For 10 crystals of space group R3m, the formation energy, density and volume per atom were computed at the PET-OMat-S level with UPET. The results are collected in the table. The mean atomic mass given in the table is derived from the formula, not from the calculations.

| crystal | formation energy (eV/atom) | mean atomic mass (u) | density (g/cm³) | volume per atom (Å³) |
|---|---|---|---|---|
| In4BSb5 | 0.158 | 108 | 5.465 | 32.78 |
| ScAuSeS | -0.881 | 88 | 7.077 | 20.70 |
| AlCu3Pt | -0.120 | 83 | 10.254 | 13.37 |
| GaIn4As2P3 | -0.228 | 77 | 4.819 | 26.59 |
| Al3In2As3P2 | -0.388 | 60 | 4.027 | 24.63 |
| YNbCS | -0.986 | 56 | 5.878 | 15.95 |
| V2NiMoSi2 | -0.111 | 52 | 6.147 | 14.08 |
| Y4GaN5 | -1.242 | 50 | 4.803 | 17.13 |
| Na3SI | -1.163 | 46 | 2.506 | 30.21 |
| Al5AsP4 | -0.593 | 33 | 2.591 | 21.39 |

Of all entries, the density is highest for AlCu3Pt (10.254 g/cm³) and lowest for Na3SI (2.506 g/cm³). Where the mean atomic mass is higher, the density is, as a rule, higher too. Against this trend, the density of GaIn4As2P3 (4.819 g/cm³) is lower than that of V2NiMoSi2 (6.147 g/cm³), even though the mean atomic mass of GaIn4As2P3 (77 u) is higher than that of V2NiMoSi2 (52 u). The lower density of GaIn4As2P3 compared with V2NiMoSi2, despite the heavier atoms of GaIn4As2P3, results from its larger volume per atom, 26.59 Å³ against 14.08 Å³. Density being the mean atomic mass over the volume per atom, this difference in volume accounts for the result. For the 3 crystals that contain phosphorus, the density averages 3.812 g/cm³, whereas the remaining crystals average 6.019 g/cm³.